### Surface energy, minimum direct gap and electron affinity of films with (010) faces

For 10 films with (010) faces I calculated the surface energy, minimum direct gap and electron affinity with PBEsol, running the calculations in GPAW. The table lists the results.

\begin{tabular}{lrrrrr}
\hline
crystal & crystal structure & film & surface energy (J/m²) & minimum direct gap (eV) & electron affinity (eV) \\
\hline
AlGaIn2As4(010) & Cm & 6.2 Å & 0.67 & 0.57 & 4.767 \\
ScAlN2(010) & C2/m & 7.6 Å & 2.98 & 0.77 & 3.203 \\
Y2Sc2InN5(010) & Immm & 7.0 Å & 1.14 & 0.79 & 3.054 \\
MgZnO2(010) & C2/m & 7.5 Å & 1.95 & 0.90 & 3.987 \\
Ag2S(010) & Cmcm & 13.9 Å & 0.24 & 1.07 & 4.684 \\
Al2GaSb3(010) & Imm2 & 13.0 Å & 0.66 & 1.08 & 4.190 \\
CsI3(010) & Pnma & 10.2 Å & 0.06 & 1.84 & 3.809 \\
ZnCdSe2(010) & Cm & 6.2 Å & 0.35 & 1.90 & 3.921 \\
Mg2SeS(010) & Pmmn & 5.3 Å & 0.39 & 2.47 & 2.889 \\
ZnBe2CdTe3Se(010) & Cm & 4.1 Å & 0.31 & 2.64 & 2.995 \\
\hline
\end{tabular}

I find the highest surface energy for ScAlN2(010) (2.98 J/m²) and the lowest surface energy for CsI3(010) (0.06 J/m²). I see a tendency for crystals with a higher surface energy to have a smaller minimum direct gap, with some exceptions.

This does not hold for Mg2SeS(010) and Ag2S(010): Mg2SeS(010) has the higher surface energy of the two, 0.39 J/m² against 0.24 J/m², and still the larger minimum direct gap, 2.47 eV against 1.07 eV. Averaged over the 3 crystals that contain aluminium, the surface energy is 1.44 J/m². For the rest it is 0.63 J/m².